# Crystals of space group P-43m that contain tellurium: lattice parameter a and density

The table below lists lattice parameter a and density for 6 crystals of space group P-43m that contain tellurium. All values were calculated with WC in SIESTA 5.4.2.

```
crystal   a (Å)  density (g/cm³)
Cd3PbTe4   6.66            5.938
Hg3PbTe4   6.64            7.477
MgHg3Te4   6.52            6.809
Mg3ZnTe4   6.35            4.198
Zn3PbTe4   6.35            5.918
TaCu3Te4   5.89            7.181
```

Sorting by lattice parameter a doesn't bring the density into any clear order.